The table lists work function and density of states near the Fermi level for 10 films that contain silicon, calculated with SCAN in GPAW. Structures: relaxed with PBE prior to the calculations reported here.

```
crystal         crystal structure                     film  work function (eV)  DOS within 0.2 eV of the Fermi level (states/eV per atom)
TiSi(010)                       –   8 Å, Ti at the surface               3.603                                                       0.75
HfTiSi4(001)                    –   9 Å, Hf at the surface               3.647                                                       0.54
NbSi2(0001)                     –  13 Å, Nb at the surface               4.118                                                       0.64
TiTaSi2(100)                    –   7 Å, Ti at the surface               4.147                                                       0.65
TaNb2Si6(0001)                  –  13 Å, Ta at the surface               4.297                                                       0.63
WSiGe(110)                      –   9 Å, Ge at the surface               4.478                                                       0.56
RhSi(010)                  P2_1/c                    9.2 Å               4.632                                                       0.28
WSi2(001)                  I4/mmm                   15.7 Å               4.643                                                       0.23
Ta5Si2As3(100)                  –   9 Å, Si at the surface               4.718                                                       0.62
RuSi(110)               CsCl type                   12.5 Å               4.971                                                       0.28
```

Of all entries, TiSi(010) has the highest density of states near the Fermi level, 0.75 states/eV per atom, and WSi2(001) the lowest density of states near the Fermi level, 0.23 states/eV per atom. The table shows a tendency for the density of states near the Fermi level to be lower in crystals whose work function is larger. The tendency does not hold in every case. Compare TaNb2Si6(0001) and HfTiSi4(001): the former has the larger work function (4.297 eV against 3.647 eV), but its density of states near the Fermi level is higher (0.63 states/eV per atom against 0.54 states/eV per atom). The 3 crystals that contain titanium have a mean density of states near the Fermi level of 0.65 states/eV per atom, the remaining ones a mean of 0.46 states/eV per atom. Although TiSi(010) and HfTiSi4(001) are close in work function, at 3.603 eV and 3.647 eV, they differ clearly in density of states near the Fermi level, at 0.75 states/eV per atom and 0.54 states/eV per atom.